Table of change in volume per atom, distance to the site's neighbours and gap between filled and empty levels for point defects in crystals that contain oxygen

Each of the 11 point defects in crystals that contain oxygen in the table was calculated with PBE+D3(BJ) in the unnamed plane-wave code, and the rows give the resulting change in volume per atom, distance to the site's neighbours and gap between filled and empty levels.

| crystal | crystal structure | defect | change in volume (%) | mean distance to neighbours (Å) | gap between filled and empty levels (eV) |
|---|---|---|---|---|---|
| Zn3Pb5O8 | P4mm | Sb-doped, cell of 32 atoms | 0.09 | 2.12 | 0.0 |
| ZnSn3O4 | I4mm | Al-doped, cell of 32 atoms | -1.86 | 1.82 | 0.0 |
| AsPO4 | Pnma | Ge-doped, cell of 48 atoms | 1.56 | 1.77 | 0.2 |
| Bi2SeO5 | Aem2 | Zn-doped, cell of 32 atoms | -1.67 | 1.93 | 0.2 |
| CdSn2O3 | C2/m | N-doped, cell of 36 atoms | 1.26 | 2.17 | 0.1 |
| MgZnH4O4 | C2/m | Cu-doped, cell of 40 atoms | -0.36 | 2.13 | 0.8 |
| V2O5 | Pmmn | 12.5% Sn | -0.57 | 2.05 | 0.4 |
| SnO | Pmn2_1 | F-doped, cell of 32 atoms | -0.17 | 2.37 | 0.0 |
| MgSnO2 | Cm | N-doped, cell of 32 atoms | -1.00 | 2.18 | 0.0 |
| CrO3 | Ama2 | Mo-doped, cell of 32 atoms | 0.67 | 1.79 | 1.9 |
| NbI2O | C2 | 25% Ta | -0.24 | 1.94 | 0.7 |

In the change in volume per atom column, the top value is found for Ge-doped AsPO4 and the bottom value for Al-doped ZnSn3O4, 1.56 % and -1.86 % respectively. Between the gap between filled and empty levels and the change in volume per atom, no consistent trend can be seen here.